Minimum direct gaps for a set of crystals of space group Fm-3m

Listed below are the minimum direct gaps of 15 crystals of space group Fm-3m, as calculated with HSEsol in the unnamed code. For the crystal structures, a prior relaxation with PBEsol was used. The column for mean atomic mass comes straight from the formula of each crystal, not from the calculations. These results say nothing about whether each crystal can be made. A number of them exist only on paper.

| crystal | mean atomic mass (u) | minimum direct gap (eV) |
|---|---|---|
| Cs2SnI6 | 127.33 | 0.63 |
| La2ZrFeS6 | 61.72 | 1.36 |
| BaCaTi2O6 | 36.91 | 3.28 |
| Cs2SnBr6 | 95.99 | 2.31 |
| Cs2SnCl6 | 66.36 | 3.91 |
| Ba2ZrPbO6 | 66.91 | 3.93 |
| Ba2ScNbO6 | 50.85 | 4.21 |
| Ba2NbAlO6 | 49.05 | 4.51 |
| La2HfFeS6 | 70.45 | 1.40 |
| Ba2HfTiSe6 | 97.48 | 0.20 |
| Ba2TiSnO6 | 53.72 | 4.68 |
| Ba2TaAlO6 | 57.86 | 5.12 |
| Ba2HfTiO6 | 59.70 | 3.95 |
| Ba2ZrSnO6 | 58.06 | 5.94 |
| La2TiCdO6 | 53.41 | 4.16 |

The largest minimum direct gap in the table belongs to Ba2ZrSnO6, at 5.94 eV, and the smallest to Ba2HfTiSe6, at 0.20 eV. Across the table, a lower mean atomic mass is mostly found in crystals whose minimum direct gap is larger. Not every pair follows this. Ba2ZrSnO6 has a larger minimum direct gap than BaCaTi2O6, 5.94 eV against 3.28 eV, yet its mean atomic mass is higher: 58.06 u against 36.91 u. In the series Cs2SnCl6 3.91 eV, Cs2SnBr6 2.31 eV, Cs2SnI6 0.63 eV, only one element changes, moving down its group, and the minimum direct gap falls step by step.